### Table of calculated band gaps: crystals of space group P-6

The table lists the band gaps of 8 crystals of space group P-6, calculated with WC in Quantum ESPRESSO 7.5. Before these calculations, we relax all crystal structures with PBEsol. The mean atomic mass column derives from the formula of each crystal, not from the calculations.

```
crystal	mean atomic mass (u)	band gap (eV)
Ti3Si3N8	24	1.92
Si3Ge3N8	30	3.14
Zr3Si3N8	34	2.03
Hf3Si3N8	52	2.26
Ti3Co3SiGe2	55	0.00
Ta2NbV3N6	58	0.00
TaVC2	64	0.00
Ta3Co3SiGe2	99	0.00
```

With only one element exchanged down its group, the band gap grows step by step: Ti3Si3N8 1.92 eV, Zr3Si3N8 2.03 eV, Hf3Si3N8 2.26 eV. Where the band gap is larger, the mean atomic mass is mostly lower. Hf3Si3N8 departs from this tendency: its band gap is larger than that of Ti3Si3N8 (2.26 eV against 1.92 eV), yet its mean atomic mass is higher (52 u against 24 u). The 3 crystals that contain tantalum have a mean band gap of 0.00 eV, the others a mean of 1.87 eV.